## Calculated density, band gap and mean nearest-neighbour distance of crystals that contain cadmium

Listed below are 13 crystals that contain cadmium together with their density, band gap and mean nearest-neighbour distance. These values were obtained from calculations with PBEsol+D3 performed in SIESTA. The column for the mean atomic mass was determined by the formula of each compound, not by the calculations.

\begin{tabular}{lrrrrr}
\hline
crystal & structure & density (g/cm³) & band gap (eV) & mean nearest-neighbour distance (Å) & mean atomic mass (u) \\
\hline
Mg3Zn2CdO6 & Cm & 4.556 & 1.54 & 1.987 & 34 \\
MgZnCdS3 & P3m1 & 3.767 & 1.87 & 2.388 & 50 \\
CdF2 & fluorite & 6.399 & 2.93 & 2.332 & 50 \\
ZnCdO2 & P3m1 & 6.305 & 0.00 & 2.027 & 52 \\
MgCd2S3 & P3m1 & 4.038 & 1.72 & 2.474 & 58 \\
MgCd7O8 & R3m & 6.316 & 0.00 & 2.139 & 59 \\
ZnCd5O6 & P-3m1 & 8.160 & 0.00 & 2.293 & 60 \\
CdSiAs2 & I-42d & 5.112 & 0.77 & 2.430 & 73 \\
Cd2HgS3 & I-4m2 & 6.019 & 0.66 & 2.495 & 87 \\
CdSe & zinc blende & 5.767 & 0.70 & 2.616 & 96 \\
Cd2TeS & P-4m2 & 5.598 & 0.63 & 2.596 & 96 \\
ZnCdTe2 & R3m & 5.865 & 0.90 & 2.675 & 108 \\
HgCdTe2 & Pmn2\_1 & 7.016 & 0.21 & 2.792 & 142 \\
\hline
\end{tabular}

Of the crystals in the table, HgCdTe2 had the largest mean nearest-neighbour distance, at 2.792 Å, and Mg3Zn2CdO6 the smallest, at 1.987 Å. The mean nearest-neighbour distance and the mean atomic mass tended to rise together: where the mean nearest-neighbour distance was larger, the mean atomic mass was usually higher as well. A comparison of MgZnCdS3 and MgCd7O8 gave a contrary result: MgZnCdS3 had a larger mean nearest-neighbour distance (2.388 Å, against 2.139 Å for MgCd7O8), but its mean atomic mass was lower (50 u, against 59 u).